This entry holds the mean nearest-neighbour distance, surface energy and band gap of 8 films with (11-20) faces, as calculated with r2SCAN in VASP.

\begin{tabular}{lrrrrr}
\hline
crystal & crystal structure & film & mean nearest-neighbour distance (Å) & surface energy (J/m²) & band gap (eV) \\
\hline
TiTaSi2(11-20) & R-3m & 3.6 Å & 2.440 & 1.85 & 0.0 \\
B2PN(11-20) & R3m & 10.1 Å & 1.641 & 0.44 & 0.2 \\
Al2InSb3(11-20) & P3m1 & 6.7 Å & 2.693 & 0.58 & 0.4 \\
MgPbTeSe(11-20) & R3m & 8.5 Å & 2.692 & 0.29 & 1.9 \\
Zn5Te4Se(11-20) & R3m & 6.4 Å & 2.541 & 0.34 & 2.0 \\
Zn2HgTe3(11-20) & P3m1 & 4.4 Å & 2.607 & 0.19 & 2.1 \\
ZnHgS2(11-20) & R3m & 4.0 Å & 2.313 & 0.26 & 2.2 \\
AlGaPN(11-20) & P3m1 & 3.5 Å & 1.923 & 0.40 & 2.8 \\
\hline
\end{tabular}

TiTaSi2(11-20) has the highest surface energy here, at 1.85 J/m², and Zn2HgTe3(11-20) the lowest, at 0.19 J/m². In most pairs of crystals, the one with the higher surface energy has the smaller band gap. The tendency does not hold for AlGaPN(11-20) and MgPbTeSe(11-20). Although AlGaPN(11-20) has the higher surface energy, 0.40 J/m² compared with 0.29 J/m², its band gap of 2.8 eV is larger than the 1.9 eV of MgPbTeSe(11-20).